# Calculated minimum direct gaps of crystals that contain mercury

Using PySCF, the minimum direct gaps were calculated at the HSE06 level for 11 crystals that contain mercury, and the values are summarised in the following table. The structures were not relaxed in this step but had already been optimised with PBEsol. Unlike the other columns, the mean atomic mass is obtained from the formula rather than from the calculations.

| crystal | structure | mean atomic mass (u) | minimum direct gap (eV) |
|---|---|---|---|
| HgCdSe2 | R3m | 118 | 0.252 |
| ZnCdHgTe3 | P3m1 | 127 | 0.945 |
| CdHgTeSe | P3m1 | 130 | 0.232 |
| Cd3HgTe4 | Cm | 131 | 0.832 |
| Cd2HgTe2Se | P3m1 | 127 | 0.249 |
| HgCdSe2 | P-4m2 | 118 | 0.349 |
| Cs2HgTe | Heusler | 149 | 2.472 |
| HgCdTe2 | P-4m2 | 142 | 0.571 |
| HgTe | P3_221 | 164 | 0.970 |
| ZnCdHgS3 | P3m1 | 79 | 1.281 |
| ZnCdHgSe3 | P3m1 | 103 | 0.642 |

Cs2HgTe shows the largest minimum direct gap (2.472 eV) and CdHgTeSe the smallest (0.232 eV). The minimum direct gap gives no useful indication of the mean atomic mass for the crystals listed here. Averaged over the 5 crystals that contain selenium, the minimum direct gap is 0.345 eV. For the other crystals the mean is 1.178 eV.